# Films that contain silicon: work function, surface energy, density of states near the Fermi level and mean nearest-neighbour distance

This table gathers calculated work function, surface energy, density of states near the Fermi level and mean nearest-neighbour distance for 9 films that contain silicon. The calculations were done in GPAW 26.7.0 with PBEsol.

```
crystal          crystal structure    film  work function (eV)  surface energy (J/m²)  DOS within 0.2 eV of the Fermi level (states/eV per atom)  mean nearest-neighbour distance (Å)
CaSiGe(11-20)                  R3m   7.8 Å               3.205                  0.991                                                      0.400                               2.5908
ZrSiGe(001)                   C2/c   6.8 Å               3.660                  1.805                                                      0.724                               2.6208
Mg2Cu3Si(10-10)           P6_3/mmc   8.6 Å               3.984                  1.380                                                      0.318                               2.5210
TiSiGe(100)                   Fdd2   7.3 Å               4.034                  2.079                                                      0.791                               2.5125
HfTiSi2Ge2(100)                 C2   4.3 Å               4.304                  1.576                                                      0.618                               2.5033
TiPtSi2(100)                Pmn2_1   8.0 Å               4.462                  1.300                                                      0.495                               2.4990
Fe2Si(10-10)                 P-3m1  13.5 Å               4.704                  2.589                                                      0.723                               2.3483
NiPtSiGe(010)               P2_1/m   5.3 Å               4.738                  1.696                                                      0.502                               2.3096
FePdSi4(11-20)                R-3m   3.8 Å               4.766                  1.556                                                      0.521                               2.3144
```

The density of states near the Fermi level and the surface energy mostly rise together here. CaSiGe(11-20) and Mg2Cu3Si(10-10) go against this. Although CaSiGe(11-20) has the higher density of states near the Fermi level of the two, 0.400 states/eV per atom against 0.318 states/eV per atom, its surface energy is lower, 0.991 J/m² against 1.380 J/m². ZrSiGe(001) (0.724 states/eV per atom) and Fe2Si(10-10) (0.723 states/eV per atom) match closely in density of states near the Fermi level. In surface energy they are clearly apart, with 1.805 J/m² and 2.589 J/m². The highest density of states near the Fermi level belongs to TiSiGe(100) (0.791 states/eV per atom). The lowest density of states near the Fermi level belongs to Mg2Cu3Si(10-10) (0.318 states/eV per atom).